**Computed elastic constant C12, elastic constant C11 and shear modulus of selected crystals that contain sulfur**

The table lists the elastic constant C12, elastic constant C11 and shear modulus of 13 crystals that contain sulfur. All values were calculated with Stillinger-Weber in LAMMPS 22 Jul 2025.

| crystal | C12 (GPa) | C11 (GPa) | shear modulus (GPa) |
|---|---|---|---|
| Cd4TeSeS2 (P-4m2) | 28 | 91.8 | 30.5 |
| Cd7HgTe2S6 (P3m1) | 37 | 98.8 | 31.0 |
| Cd2HgS3 (P3m1) | 40 | 113.6 | 35.1 |
| ZnCdHg2Te2S2 (P3m1) | 42 | 81.9 | 21.2 |
| Zn6Te4SeS (P-4m2) | 47 | 120.8 | 28.2 |
| Hg5Se2S3 (R3m) | 48 | 92.3 | 21.8 |
| Hg3SeS2 (R3) | 49 | 93.8 | 22.2 |
| Zn2Hg2TeSe2S (R3m) | 52 | 103.3 | 24.3 |
| CdZnS2 (R3m) | 52 | 139.1 | 38.5 |
| Zn4TeSe2S (P-42m) | 56 | 108.3 | 33.2 |
| Zn6Cd2SeS7 (P3m1) | 58 | 132.0 | 32.9 |
| Zn2TeS (R3m) | 86 | 175.2 | 36.5 |
| Zn6Te2SeS3 (P3m1) | 89 | 175.9 | 35.4 |

In most pairs of crystals, the one with the higher elastic constant C11 also has the higher shear modulus. Zn6Te4SeS and Cd7HgTe2S6 go against this tendency. Zn6Te4SeS has the higher elastic constant C11, 120.8 GPa against 98.8 GPa. Yet its shear modulus is lower, 28.2 GPa against 31.0 GPa. The highest shear modulus in the table belongs to CdZnS2, with 38.5 GPa. The lowest belongs to ZnCdHg2Te2S2, with 21.2 GPa.